# Computed bulk modulus and minimum optical phonon frequency of crystals of space group P4mm

Using LAMMPS at the EAM level, we obtain the bulk modulus and minimum optical phonon frequency of 9 crystals of space group P4mm, listed in the table.

| crystal | bulk modulus (GPa) | min. optical phonon at Γ (cm⁻¹) |
|---|---|---|
| Fe2Co3Ni2Pt7 | 222 | 30.23 |
| Ti7Al4Cu3 | 83 | 34.07 |
| Co2PdPt | 209 | 37.56 |
| Fe7CoNi5Pt | 143 | 40.24 |
| Fe5Co6NiPt2 | 207 | 50.30 |
| Fe2Co3Cu3 | 136 | 126.91 |
| CoNiCu2 | 137 | 132.24 |
| Co3Ni3Cu2 | 168 | 145.56 |
| FeCo2Ni | 161 | 148.07 |

Among the crystals, FeCo2Ni reaches the highest minimum optical phonon frequency with 148.07 cm⁻¹, while Fe2Co3Ni2Pt7 shows the lowest minimum optical phonon frequency with 30.23 cm⁻¹. The bulk modulus does not follow the minimum optical phonon frequency in any clear way across these crystals. We do not establish here that all of these crystals can be made. Some of them exist only on paper.